Calculations with HSE06 in the unnamed plane-wave code supply the substitution energy, distance to the site's neighbours and change in volume per atom of 10 point defects in crystals that contain magnesium, and these values make up the table below.

| crystal | crystal structure | defect | substitution energy (eV) | mean distance to neighbours (Å) | change in volume (%) |
|---|---|---|---|---|---|
| MgSiO3 | C2/c | Bi-doped, cell of 40 atoms | 8.2 | 2.0783 | 6.0 |
| MgTi2O5 | Cmcm | Se-doped, cell of 48 atoms | 6.1 | 2.4518 | 3.2 |
| MgO2 | Pa-3 | Pb-doped, cell of 48 atoms | 5.5 | 2.4308 | 4.2 |
| BaMgF4 | Cmc2_1 | Zn-doped, cell of 24 atoms | 3.5 | 2.0491 | 0.8 |
| MgGa2SiN4 | I-42m | In-doped, cell of 40 atoms | 1.5 | 2.1096 | 1.6 |
| Mg2Pd3Si | R-3m | Bi-doped, cell of 24 atoms | 1.4 | 2.6954 | 4.9 |
| MgHgS2 | Cm | Zn-doped, cell of 32 atoms | 1.3 | 2.3696 | -0.8 |
| MgTe | wurtzite | Ti-doped, cell of 48 atoms | 0.8 | 2.8285 | 0.2 |
| Ba2MgGa7 | P-4m2 | Ag-doped, cell of 40 atoms | 0.2 | 2.6799 | -0.5 |
| Ba2MgP2 | Ibam | O-doped, cell of 30 atoms | -0.8 | 2.0247 | -2.4 |

A general tendency may be observed here: the higher the substitution energy, the larger, as a rule, the change in volume per atom. The tendency does not hold in every case. Compare Se-doped MgTi2O5 and Bi-doped Mg2Pd3Si: the former has the higher substitution energy (6.1 eV against 1.4 eV), but its change in volume per atom is smaller (3.2 % against 4.9 %). The change in volume per atom ranges from -2.4 % for O-doped Ba2MgP2 to 6.0 % for Bi-doped MgSiO3. The defects are taken to be neutral, and their energies refer to atoms exchanged with the pure elements.